**Crystals that contain carbon: formation energy and mean nearest-neighbour distance**

Below are 18 crystals that contain carbon with their formation energy and mean nearest-neighbour distance. The values come from PW91 calculations run in GPAW.

| crystal | structure | formation energy (eV/atom) | mean nearest-neighbour distance (Å) |
|---|---|---|---|
| Zr3TaC4 | Pm-3m | -0.911 | 2.318 |
| ZrHfCN | P3m1 | -1.243 | 2.305 |
| HfNbCN | P3m1 | -1.090 | 2.238 |
| Zr3NbC4 | Pm-3m | -0.891 | 2.320 |
| NbW2C3 | P6_3/mmc | -0.132 | 2.102 |
| Si2SnC5 | P3m1 | 0.819 | 1.750 |
| TaMoC2 | P4/mmm | -0.283 | 2.208 |
| NbW2C3 | P-6m2 | -0.130 | 2.102 |
| LuAu2B2C | I4/mmm | -0.074 | 1.965 |
| NbSiC2 | P3m1 | 0.003 | 1.973 |
| ZrSiC2 | P3m1 | -0.098 | 1.990 |
| TiNbC2 | P4/mmm | -0.807 | 2.200 |
| HfAlC2 | P4/mmm | -0.100 | 2.245 |
| HfTaC2 | P4/mmm | -0.851 | 2.274 |
| Si2Ge3C | I-4m2 | 0.391 | 2.261 |
| ReC2 | P6_3/mmc | 1.313 | 2.121 |
| TaSiC2 | P3m1 | -0.031 | 1.972 |
| NbC | P6_3/mmc | -0.510 | 2.135 |

The formation energy mostly runs against the mean nearest-neighbour distance. A larger mean nearest-neighbour distance usually comes with a lower formation energy. Compare Si2Ge3C with NbW2C3 (P6_3/mmc). With 2.261 Å against 2.102 Å, Si2Ge3C has the larger mean nearest-neighbour distance. Its formation energy, however, is higher, at 0.391 eV/atom against -0.132 eV/atom.

Likewise, ReC2 has a larger mean nearest-neighbour distance than LuAu2B2C (2.121 Å against 1.965 Å), while its formation energy is higher (1.313 eV/atom against -0.074 eV/atom). Zr3NbC4 has the largest mean nearest-neighbour distance in the table, 2.320 Å. The smallest mean nearest-neighbour distance belongs to Si2SnC5, at 1.750 Å.